Basal-plane Drude plasma energy, entropy at 298 K, formation energy and maximum zone-centre phonon frequency without LO shift of crystals of space group I4/mmm

The following table contains calculated basal-plane Drude plasma energy, entropy at 298 K, formation energy and maximum zone-centre phonon frequency without LO shift for 11 crystals of space group I4/mmm. All calculations used PBEsol and were run in VASP.

| crystal | basal-plane Drude plasma energy (eV) | entropy at 298 K (J/(K·mol of atoms)) | formation energy (eV/atom) | max. phonon at Γ, no LO shift (cm⁻¹) |
|---|---|---|---|---|
| Al3W2 | 4.75 | 27.8 | 0.0851 | 356.17 |
| Al3Mo2 | 4.53 | 25.8 | -0.0891 | 345.08 |
| Ti2Cd | 3.50 | 32.3 | -0.0972 | 274.22 |
| TaNi2 | 4.39 | 32.9 | -0.3462 | 256.72 |
| ZrTa2C3 | 6.60 | 20.1 | -0.7610 | 655.08 |
| LuNi2Si2 | 4.63 | 28.0 | -0.8889 | 436.77 |
| LaRu2Si2 | 3.44 | 28.0 | -0.8955 | 398.53 |
| HfTi2C3 | 2.81 | 15.4 | -0.9013 | 676.81 |
| CaPd2P2 | 4.45 | 32.4 | -0.9174 | 448.92 |
| ZrHf2C3 | 3.14 | 18.9 | -0.9970 | 617.55 |
| Zr2HfCN2 | 7.20 | 19.3 | -1.6851 | 568.56 |

On the whole, the maximum zone-centre phonon frequency without LO shift tends to be lower where the entropy at 298 K is higher. A comparison of CaPd2P2 and Al3Mo2 runs against this tendency. CaPd2P2 has the higher entropy at 298 K of the two (32.4 J/(K·mol of atoms) against 25.8 J/(K·mol of atoms)), while its maximum zone-centre phonon frequency without LO shift (448.92 cm⁻¹) is higher than that of Al3Mo2 (345.08 cm⁻¹). The 4 crystals that contain carbon have a mean entropy at 298 K of 18.4 J/(K·mol of atoms), compared with 29.6 J/(K·mol of atoms) for the remainder.